# Table of calculated volume per atom and maximum zone-centre phonon frequency without LO shift: crystals of two elements

Calculations with CHGNet 0.3.0 in the chgnet package were carried out for 9 crystals of two elements. The resulting volume per atom and maximum zone-centre phonon frequency without LO shift are summarized in the table. The mean atomic mass is not a result of the calculations but follows directly from the chemical formula.

```
crystal  structure  volume per atom (Å³)  max. phonon at Γ, no LO shift (cm⁻¹)  mean atomic mass (u)
HfIn     CsCl type                21.634                                   117                146.66
TaAu        P4/mmm                17.702                                   118                188.96
Ga3Pt2       P-3m1                17.185                                   158                119.87
Ni3Se2         R32                15.210                                   197                 66.80
TaSi2         Fddd                14.674                                   295                 79.04
RuP2          Pnnm                15.034                                   302                 54.34
Si3Ge       P2_1/m                21.275                                   347                 39.22
TiB2        P6/mmm                 8.555                                   636                 23.16
Ru3O4        Fd-3m                11.296                                   638                 52.46
```

The maximum zone-centre phonon frequency without LO shift is highest for Ru3O4 (638 cm⁻¹) and lowest for HfIn (117 cm⁻¹). Across the table, a higher maximum zone-centre phonon frequency without LO shift mostly coincides with a lower mean atomic mass. One deviation is seen for TaAu compared with HfIn: the maximum zone-centre phonon frequency without LO shift is higher for TaAu (118 cm⁻¹) than for HfIn (117 cm⁻¹), whereas the mean atomic mass of TaAu (188.96 u) is higher than that of HfIn (146.66 u).